We calculated the density and Young's modulus of 12 elemental crystals with GFN1-xTB as implemented in tblite, and the table that follows reports the values obtained.

| crystal | structure | density (g/cm³) | Young's modulus (GPa) |
|---|---|---|---|
| Pd | hcp | 11.1 | 40.4 |
| Ge | Ia-3 | 5.3 | 85.0 |
| Ge | R-3 | 5.4 | 85.7 |
| Ge | P4_32_12 | 5.4 | 94.5 |
| Rh | hcp | 11.9 | 110.0 |
| Ti | hcp | 4.3 | 149.4 |
| Ir | hcp | 20.7 | 186.9 |
| C | R-3m | 2.3 | 275.4 |
| Ru | hcp | 11.9 | 355.9 |
| Ru | fcc | 11.9 | 366.3 |
| C | I4/mmm | 3.4 | 999.0 |
| C | diamond | 3.6 | 1155.5 |

The values of density give no useful indication of the Young's modulus within this set of crystals.